### Results for crystals of space group I-42m: band gaps

Using MS2 in VASP, we obtain the band gaps of 11 crystals of space group I-42m. The table below lists the results. The crystal structures come from an earlier relaxation with PBEsol. The mean atomic mass in the table is not a result of the calculations but follows from the formula. Some of these crystals exist only on paper, and calculations of this kind do not show which of them can be made.

```
crystal    band gap (eV)  mean atomic mass (u)
Zr3TiO8              3.8                  37.5
Hf3TiO8              3.7                  59.3
ZrTi3O8              2.9                  30.2
HfTi3O8              2.9                  37.5
CaMgTi2O6            2.7                  25.6
CaTi2PbO6            2.1                  43.9
LiGa2CuS4            1.6                  42.3
Al4SbAs3             1.5                  56.8
Ga4SbAs3             0.6                  78.2
CoAg2SnS4            0.2                  65.2
In4SbAs3             0.0                 100.7
```

The table shows a general tendency for the mean atomic mass to decrease as the band gap increases, although not in every case. The tendency does not hold for Hf3TiO8 and CaMgTi2O6. With 3.7 eV against 2.7 eV, Hf3TiO8 has the larger band gap, yet its mean atomic mass is higher: 59.3 u against 25.6 u. The band gap ranges from 0.0 eV for In4SbAs3 to 3.8 eV for Zr3TiO8.